For each of 12 crystals of space group Pmm2 that contain nitrogen, the following table gives the lattice parameter a and band gap as calculated with r2SCAN+D3(BJ) in VASP 6.6.1.

| crystal | a (Å) | band gap (eV) |
|---|---|---|
| AlB3N4 | 2.631 | 2.967 |
| AlBN2 | 2.751 | 2.926 |
| AlGa2BN4 | 3.022 | 2.635 |
| GaBN2 | 2.776 | 2.347 |
| GaB3PN3 | 2.801 | 1.824 |
| AlB3AsN3 | 2.832 | 1.134 |
| GaB3AsN3 | 2.842 | 1.133 |
| InB3PN3 | 2.849 | 0.456 |
| InBN2 | 2.861 | 0.161 |
| Al4B4SbN7 | 2.903 | 0.000 |
| AlB3SbN3 | 2.850 | 0.000 |
| AlGaPN | 3.474 | 0.000 |

In AlBN2 2.926 eV, GaBN2 2.347 eV, InBN2 0.161 eV, only one element changes, moving down its group, and the band gap goes down with each step. Moving to entries with a larger band gap, one usually finds that the lattice parameter a is smaller. One deviation concerns AlGa2BN4 and GaB3AsN3, where the band gap is larger for AlGa2BN4 (2.635 eV, compared with 1.133 eV for GaB3AsN3) but the lattice parameter a of AlGa2BN4 (3.022 Å) is larger than that of GaB3AsN3 (2.842 Å).